Table: defect formation energy, outward shift of the neighbours, maximum shift of a host atom and maximum gap near the Fermi level for point defects in crystals that contain tellurium

Below are 7 point defects in crystals that contain tellurium with their defect formation energy, outward shift of the neighbours, maximum shift of a host atom and maximum gap near the Fermi level, as calculated in VASP 6.6.1 with r2SCAN.

| crystal | crystal structure | defect | defect formation energy (eV) | mean outward shift of neighbours (Å) | max. shift of a host atom (Å) | max. gap near the Fermi level (eV) |
|---|---|---|---|---|---|---|
| CdCu2SnTe4 | I-42m | Cu vacancy, cell of 31 atoms | 0.4 | −0.086 | 0.1 | 0.31 |
| SrGa2Te4 | Cccm | Te vacancy (site 1 of 2), cell of 27 atoms | 2.1 | 0.048 | 0.9 | 0.74 |
| Li2Cu2TeSe | P4mm | Te-on-Se antisite, cell of 24 atoms | 0.5 | 0.078 | 0.2 | 1.04 |
| Cd2TeSe | C222 | Se vacancy (site 2 of 2), cell of 23 atoms | 3.1 | −0.250 | 0.9 | 1.25 |
| Zn5TeSeS3 | Imm2 | Se-on-S antisite (site 2 of 3), cell of 30 atoms | 0.3 | 0.087 | 0.1 | 1.68 |
| Mg2ZnCdTe4 | Cm | Cd-on-Zn antisite, cell of 32 atoms | 0.0 | 0.153 | 0.2 | 1.88 |
| Mg3Te2Se | I-4m2 | Mg vacancy (next to 4 Te), cell of 29 atoms | 4.3 | −0.248 | 0.3 | 2.14 |

Sorting by outward shift of the neighbours does not bring the maximum gap near the Fermi level into any recognisable order. Compare the Se vacancy in Cd2TeSe and the Mg vacancy in Mg3Te2Se. Their outward shifts of the neighbours are close, −0.250 Å and −0.248 Å, while their maximum gaps near the Fermi level are clearly apart, 1.25 eV and 2.14 eV. The largest maximum gap near the Fermi level in the table belongs to the Mg vacancy in Mg3Te2Se (2.14 eV), the smallest maximum gap near the Fermi level to the Cu vacancy in CdCu2SnTe4 (0.31 eV). For the defect energies, atoms are exchanged with the pure elements, and the defects carry no charge.